For 7 crystals of space group P31m, the mean nearest-neighbour distance, density, effective electron mass and lattice parameter c were calculated with LDA, using GPAW, and the results are collected in the table.

```
crystal        mean nearest-neighbour distance (Å)  density (g/cm³)  electron mass (mₑ)  c (Å)
Cd2Hg3PbSe3S3                                2.554            6.948               0.063  6.803
Al6As5N                                      2.207            3.870               0.142  6.241
Zn3SiGe2C3S3                                 2.027            4.898               0.352  5.887
Al5GaP2N4                                    1.961            3.377               0.225  5.442
SiGe5C6                                      1.926            5.604               0.331  5.231
Al6AsN5                                      1.927            3.626               0.283  5.169
Hf3TiSi2C6                                   1.962            7.742               0.347  4.771
```

As a rule, where the lattice parameter c is larger, the mean nearest-neighbour distance is larger too. The tendency does not hold for SiGe5C6 compared with Hf3TiSi2C6. With 5.231 Å its lattice parameter c is larger than the 4.771 Å of Hf3TiSi2C6, while its mean nearest-neighbour distance of 1.926 Å is smaller than 1.962 Å.